### Minimum direct gaps for a set of crystals of space group P3m1 that contain carbon

This table records the minimum direct gaps calculated for 6 crystals of space group P3m1 that contain carbon. SIESTA was used with PBEsol throughout. Before these calculations, all structures had been relaxed with LDA. The mean atomic mass in the table was not a result of the calculations but followed from the formula.

| crystal | mean atomic mass (u) | minimum direct gap (eV) |
|---|---|---|
| SiC | 20.0 | 3.0 |
| TiSi7C8 | 21.3 | 1.5 |
| ZrSi7C8 | 24.0 | 1.0 |
| HfSi7C8 | 29.4 | 1.2 |
| SnC | 65.4 | 1.3 |
| HfC | 95.3 | 0.7 |

The largest minimum direct gap in the table, 3.0 eV, was found for SiC. The smallest, 0.7 eV, was found for HfC. In most cases, a larger minimum direct gap went with a lower mean atomic mass. One counterexample was SnC, whose minimum direct gap of 1.3 eV was larger than that of ZrSi7C8, at 1.0 eV. Its mean atomic mass, 65.4 u, was nevertheless higher than the 24.0 u found for ZrSi7C8.